**Aluminium-doped crystals that contain tin: change in volume per atom and substitution energy**

This table lists the change in volume per atom and substitution energy of 9 aluminium-doped crystals that contain tin. We calculate all values with r2SCAN in the unnamed plane-wave code.

<table>
<tr><th>crystal</th><th>crystal structure</th><th>defect</th><th>change in volume (%)</th><th>substitution energy (eV)</th></tr>
<tr><td>Si5Ge3Sn6</td><td>Cm</td><td>Al-doped, cell of 28 atoms</td><td>−1.5</td><td>0.01</td></tr>
<tr><td>Si3Ge4Sn</td><td>Cm</td><td>Al-doped, cell of 32 atoms</td><td>0.5</td><td>0.20</td></tr>
<tr><td>CuSn</td><td>NiAs type</td><td>Al-doped, cell of 32 atoms</td><td>−1.3</td><td>−0.05</td></tr>
<tr><td>Th2Sn3Bi3</td><td>R-3m</td><td>Al-doped, cell of 32 atoms</td><td>−0.7</td><td>0.33</td></tr>
<tr><td>Pd9Sn2Bi</td><td>P4/mmm</td><td>Al-doped, cell of 24 atoms</td><td>−1.6</td><td>−0.61</td></tr>
<tr><td>Si9Sn</td><td>R3m</td><td>Al-doped, cell of 40 atoms</td><td>−1.1</td><td>−0.29</td></tr>
<tr><td>Si2Ge3Sn5</td><td>R3m</td><td>Al-doped, cell of 30 atoms</td><td>−1.5</td><td>−0.02</td></tr>
<tr><td>TaSn2</td><td>I4/mcm</td><td>Al-doped, cell of 24 atoms</td><td>0.6</td><td>0.04</td></tr>
<tr><td>La3Co4Sn13</td><td>Pm-3n</td><td>Al-doped, cell of 40 atoms</td><td>−0.6</td><td>0.30</td></tr>
</table>

The data show a tendency for the substitution energy to follow the change in volume per atom, so crystals with a larger change in volume per atom mostly show a higher substitution energy. Al-doped TaSn2 and Al-doped Th2Sn3Bi3 run against this tendency: Al-doped TaSn2 has the larger change in volume per atom (0.6 % against −0.7 %), yet its substitution energy is lower (0.04 eV against 0.33 eV).

The tendency likewise fails for Al-doped Si9Sn and Al-doped Si5Ge3Sn6. With −1.1 %, the change in volume per atom of Al-doped Si9Sn is larger than the −1.5 % of Al-doped Si5Ge3Sn6, while the substitution energy of Al-doped Si9Sn is lower, at −0.29 eV against 0.01 eV. Al-doped Th2Sn3Bi3 has the highest substitution energy in the table, at 0.33 eV, and Al-doped Pd9Sn2Bi has the lowest, at −0.61 eV. All defects are neutral. Their energies assume that atoms are exchanged with the pure elements.